## Calculated electron affinity and band gap for films that contain oxygen

Calculations with PBEsol in VASP give the electron affinity and band gap of the 11 films that contain oxygen shown in the table. These calculations start from structures relaxed with PBE.

```
crystal        crystal structure                    film  electron affinity (eV)  band gap (eV)
BaSrO2(11-20)                  –  8 Å, Ba at the surface                     1.2            1.8
Si2SnO6(001)                C2/c                   5.1 Å                     5.2            1.8
HfO2(101)               P4_2/nmc                  11.9 Å                     2.8            4.1
HfSnO4(100)              P-42_1m                   7.3 Å                     5.6            2.2
CaMoO4(001)               I4_1/a                  11.6 Å                     4.2            3.3
BiVO4(110)              I4_1/amd                  10.5 Å                     5.2            2.5
ZrTiO4(100)                 C2/m                  15.4 Å                     4.2            1.9
CeO2(001)               I4_1/amd                   5.9 Å                     3.6            1.3
NaBiO2(001)                 C2/c                   4.8 Å                     2.5            2.3
ZrHfO4(010)                 Pmmn                   5.4 Å                     2.3            2.6
YTaO4(010)                  P2/c                  11.1 Å                     3.5            4.0
```

The largest electron affinity in the table belongs to HfSnO4(100), with 5.6 eV. The smallest belongs to BaSrO2(11-20), with 1.2 eV. Plotting the band gap against the electron affinity for these entries gives no recognizable trend.